### Computed mean nearest-neighbour distance and density of crystals that contain ruthenium

This table holds calculated mean nearest-neighbour distance and density for 10 crystals that contain ruthenium. The calculations used SevenNet-l3i5 and were run in SevenNet 0.13.0. The mean atomic mass column is derived from the formulas, not from the calculations.

```
crystal	mean atomic mass (u)	mean nearest-neighbour distance (Å)	density (g/cm³)
Sc2CoRuO6 (C2/m)	34.59	1.999	4.96
Al3CoNiRu (P3m1)	49.94	2.496	6.71
MnAl4NiRu2 (Cmmm)	52.96	2.560	6.56
Ba2NbRuO6 (Fm-3m)	56.46	2.213	6.75
NaRu3Si2 (P6/mmm)	63.73	2.552	6.48
TiAlRu2 (P4/mmm)	69.25	2.639	8.12
Ce2FeRuSi2 (P-4m2)	82.22	2.596	7.17
HgRuP2 (R3m)	90.90	2.226	7.24
In3Ru (P4_2/mnm)	111.38	2.696	7.98
RuSbTe (P2_1/c)	116.81	2.636	8.56
```

Where the mean nearest-neighbour distance is larger, the density is mostly higher too. An exception to this is MnAl4NiRu2. Its mean nearest-neighbour distance (2.560 Å) is larger than that of HgRuP2 (2.226 Å), yet its density (6.56 g/cm³) is lower than the 7.24 g/cm³ of HgRuP2. The largest mean nearest-neighbour distance in the table belongs to In3Ru (2.696 Å), the smallest to Sc2CoRuO6 (1.999 Å).